# Calculated volume per atom and density of crystals that contain mercury

The 12 crystals that contain mercury in the table are listed with their volume per atom and density. These were obtained from calculations with PBEsol in VASP 6.6.1.

```
crystal,volume per atom (Å³),density (g/cm³)
AlHgO2 (R-3m),11.57,9.311
BeHg3O4 (I-42m),13.96,10.030
Hg2SeS (P4/nmm),21.71,9.792
ZnHg3S4 (P6_3mc),23.77,6.946
Cd2Hg5S7 (R3m),25.32,6.803
Zn3Hg2Te3S2 (Cm),26.94,6.437
HgPb4Se5 (I4/mmm),27.43,8.622
MgHgSe2 (P-4m2),27.51,5.777
Zn2Hg4Te3S3 (P3m1),27.66,7.066
CdHg3Se4 (P-43m),28.83,7.417
Mg3Hg2Te3S2 (Cm),29.74,5.142
NaHgBr3 (cubic perovskite),32.98,4.665
```

A higher density generally goes with a smaller volume per atom. Compare CdHg3Se4 with Zn3Hg2Te3S2: the density is 7.417 g/cm³ and 6.437 g/cm³, so CdHg3Se4 has the higher density. The volume per atom of CdHg3Se4 (28.83 Å³) is nevertheless larger than that of Zn3Hg2Te3S2 (26.94 Å³). Although the volume per atom of CdHg3Se4 exceeds that of Zn3Hg2Te3S2, the density of CdHg3Se4 is higher. This follows from the mean atomic mass, which is 128.76 u for CdHg3Se4 and 104.42 u for Zn3Hg2Te3S2. Since density is mean atomic mass over volume per atom, the heavier atoms account for the difference. HgPb4Se5 and ZnHg3S4 deviate too: the higher density belongs to HgPb4Se5 (8.622 g/cm³, against 6.946 g/cm³ for ZnHg3S4), but so does the larger volume per atom (27.43 Å³, against 23.77 Å³). Density equals mean atomic mass over volume per atom. For HgPb4Se5 the volume per atom is larger than for ZnHg3S4, but the mean atomic mass is also larger, 142.42 u against 99.42 u, and by a greater factor. Hence HgPb4Se5 is the denser crystal.